Summary of formation energy and band gap for crystals that contain nitrogen

The table lists the formation energy and band gap of 6 crystals that contain nitrogen, calculated with PBEsol in SIESTA.

```json
[
  {"crystal": "Al2In2Sb3N", "structure": "Cmm2", "formation energy (eV/atom)": -0.059, "band gap (eV)": 0.00},
  {"crystal": "V3WN4", "structure": "P-3m1", "formation energy (eV/atom)": -1.338, "band gap (eV)": 0.00},
  {"crystal": "Zr2NbCN2", "structure": "P3m1", "formation energy (eV/atom)": -1.627, "band gap (eV)": 0.00},
  {"crystal": "YAl2N3", "structure": "Cmc2_1", "formation energy (eV/atom)": -1.685, "band gap (eV)": 2.15},
  {"crystal": "Hf2SN2", "structure": "Immm", "formation energy (eV/atom)": -2.000, "band gap (eV)": 1.98},
  {"crystal": "Zr2SN2", "structure": "P6_3/mmc", "formation energy (eV/atom)": -2.063, "band gap (eV)": 0.47}
]
```

A higher formation energy tended to go with a smaller band gap. YAl2N3 and Zr2SN2 went against this. YAl2N3 had the higher formation energy, −1.685 eV/atom against −2.063 eV/atom, but its band gap, 2.15 eV, was larger than the 0.47 eV of Zr2SN2.